The table below lists the net spin moments per atom of 6 crystals that contain gallium, calculated with revPBE in FLEUR. Each crystal structure was first relaxed with PBEsol, and the calculations were then performed on the relaxed structures. The mean atomic mass is not a result of the calculations. It follows directly from the chemical formula.

```
crystal             mean atomic mass (u)  net moment per atom (μB)
Mn3GaN (Pm-3m)                      49.7                       0.6
Mn3Ga (I4/mmm)                      58.6                       0.4
GaNi3 (Cu3Au type)                  61.5                       0.2
MnGaCo2 (Heusler)                   60.6                       1.0
CeGa2Ag2 (I4/mmm)                   99.1                       0.1
CeGa2Ir2 (I4/mmm)                  132.8                       0.2
```

The mean atomic mass and the net spin moment per atom broadly move in opposite directions. A crystal with a higher mean atomic mass will usually have a smaller net spin moment per atom, though not always. Compare MnGaCo2 with Mn3GaN: MnGaCo2 has the higher mean atomic mass (60.6 u against 49.7 u) but the larger net spin moment per atom (1.0 μB against 0.6 μB).